Each row of the table is one of 9 aluminium-doped crystals, and the columns give the change in volume per atom, maximum gap near the Fermi level and distance to the site's neighbours. All values come from calculations with PBEsol, run in VASP 6.6.1.

| crystal | crystal structure | defect | change in volume (%) | max. gap near the Fermi level (eV) | mean distance to neighbours (Å) |
|---|---|---|---|---|---|
| ZnS | P6_3mc | Al-doped, +1.6% biaxial strain in the (0001) plane, cell of 32 atoms | 0.199 | 2.00 | 2.3022 |
| Mg3Zn2O5 | C2/m | Al-doped, cell of 30 atoms | 0.956 | 2.47 | 1.9763 |
| Cd3HgS4 | P-43m | Al-doped, cell of 32 atoms | -0.676 | 0.70 | 2.2942 |
| ZrZnO3 | R3c | Al-doped, cell of 40 atoms | -0.006 | 3.62 | 1.8764 |
| SiGeO4 | P-42_1m | Al-doped, cell of 24 atoms | -0.508 | 3.38 | 1.8826 |
| MgZn5Se3S3 | P3m1 | Al-doped, cell of 36 atoms | 1.586 | 1.31 | 2.3864 |
| Ga3InO6 | R3 | Al-doped, cell of 40 atoms | -0.786 | 2.23 | 1.9591 |
| Hf2SiSnO8 | I-4m2 | Al-doped, cell of 48 atoms | 0.814 | 3.31 | 1.7504 |
| Mg3Te2Se | Imm2 | Al-doped, cell of 30 atoms | -0.657 | 1.92 | 2.6116 |

The maximum gap near the Fermi level does not follow the change in volume per atom in any clear way here.